### Table: outward shift of the neighbours and defect formation energy for point defects in crystals that contain strontium

In this table you will find 16 point defects in crystals that contain strontium. I computed their outward shift of the neighbours and defect formation energy with PBEsol, running VASP 6.6.1.

```
crystal     crystal structure                                                                          defect  mean outward shift of neighbours (Å)  defect formation energy (eV)
NaSr2ClO6               Fm-3m                                                    Na vacancy, cell of 39 atoms                                   0.0                          2.77
SrCuP                P6_3/mmc                                                     P vacancy, cell of 23 atoms                                   0.3                          3.68
Sr4LiMg                  I422                                                    Li vacancy, cell of 23 atoms                                   0.0                          0.41
Sr11Al4In3              Fm-3m                               In-on-Sr antisite (6-fold site), cell of 36 atoms                                  -0.1                          0.66
BaSrO2                   C2/m  Sr-on-Ba antisite, −3.6% biaxial strain in the (11-20) plane, cell of 36 atoms                                  -0.1                         -0.51
SrCd2Sb2                P-3m1                                             Cd-on-Sb antisite, cell of 30 atoms                                   0.0                          1.85
Ba3Sr                P6_3/mmc                                                    Ba vacancy, cell of 23 atoms                                   0.0                          1.16
SrLiTiH6                F-43m                                                    Sr vacancy, cell of 35 atoms                                   0.3                          0.81
BaSrGe2O6              P4/mmm                                             Sr-on-Ba antisite, cell of 40 atoms                                   0.0                         -0.58
Sr2CaTa3O9             P4/mmm                                             Ca-on-Sr antisite, cell of 30 atoms                                   0.0                          0.51
Sr4Bi3                  I-43d                                                    Sr vacancy, cell of 27 atoms                                  -0.1                          3.18
SrZn2Sb2                P-3m1                                             Sr-on-Zn antisite, cell of 30 atoms                                   0.3                         -0.22
SrTiNi2Sb2                R3m                                                    Sr vacancy, cell of 23 atoms                                   0.0                          2.68
Sr2NbRuO6                I4/m                                             Nb-on-Sr antisite, cell of 30 atoms                                  -0.1                          3.83
SrGa2                  P6/mmm                                                    Sr vacancy, cell of 23 atoms                                   0.0                          3.32
SrPd2AsP                 I4mm                                              As-on-P antisite, cell of 25 atoms                                   0.1                          0.19
```

Here defect formation energy and outward shift of the neighbours do not follow each other in any obvious way. The 3 crystals that contain barium have a mean defect formation energy of 0.02 eV, the others one of 1.82 eV.